Calculated bulk modulus, density and shear modulus for crystals that contain gallium

For 10 crystals that contain gallium, the bulk modulus, density and shear modulus were calculated with PET-OMat-S using UPET 0.3.1. The results are collected in the following table.

| crystal | structure | bulk modulus (GPa) | density (g/cm³) | shear modulus (GPa) |
|---|---|---|---|---|
| GaB5P6 | P31m | 135 | 3.3 | 120.7 |
| Al2Ga2SbAsP2 | P-4 | 65 | 4.0 | 39.8 |
| Al4GaSb5 | Cm | 49 | 4.3 | 28.4 |
| Sc6GaInN8 | Immm | 191 | 5.1 | 121.9 |
| AlGa8InSb10 | Pm | 43 | 5.2 | 27.0 |
| NbGaO4 | Cmmm | 172 | 5.5 | 92.5 |
| Ga4SbN3 | P6_3mc | 93 | 5.9 | 24.8 |
| Sc2GaInN4 | Cmmm | 177 | 5.9 | 116.4 |
| Sc4AlGaIn4N10 | Pm | 179 | 6.2 | 95.0 |
| NbV2Ga | Ama2 | 152 | 7.3 | 32.7 |

The highest bulk modulus in the table belongs to Sc6GaInN8 (191 GPa), whereas the lowest bulk modulus is found for AlGa8InSb10 (43 GPa). Crystals with a higher shear modulus tend to have a higher bulk modulus as well, although the relation is not strict.

A counterexample is provided by GaB5P6 and NbGaO4. The former has the higher shear modulus, 120.7 GPa as opposed to 92.5 GPa, but the lower bulk modulus, 135 GPa as opposed to 172 GPa. A comparison of group means shows that the 4 crystals that contain antimony average 62 GPa in bulk modulus, and the others 168 GPa.